The table lists the lattice parameter a and band gap of 13 crystals of space group P31m, calculated with HSE06 in VASP. Mean atomic mass is derived from composition and is not a calculated result.

```
crystal	a (Å)	band gap (eV)	mean atomic mass (u)
CdHg5Se6	7.563	0.20	132
Cd5HgSe6	7.540	1.26	103
Zn6Te5S	7.360	1.99	89
MgZn3Cd2S6	6.865	2.94	53
Zn6TeS5	6.781	2.82	57
Si6Ge5C	6.504	0.73	45
Sc6AsN5	6.353	2.76	35
In6AsN5	6.337	0.43	69
Al2GaAg3S6	6.122	2.47	53
Al6AsN5	5.626	3.98	26
Al3B3SbP2N3	5.583	1.33	28
AlIn2Si3C3N3	5.537	3.38	35
Al2InSi3C3N3	5.439	4.10	28
```

The lattice parameter a is largest for CdHg5Se6 and smallest for Al2InSi3C3N3, at 7.563 Å and 5.439 Å. Lattice parameter a and mean atomic mass tend to rise together: a larger lattice parameter a mostly means a higher mean atomic mass. MgZn3Cd2S6 and In6AsN5 run against the tendency. MgZn3Cd2S6 has the larger lattice parameter a, 6.865 Å against 6.337 Å, yet the lower mean atomic mass, 53 u against 69 u. The 5 crystals that contain aluminium have a mean lattice parameter a of 5.661 Å, the others one of 6.913 Å.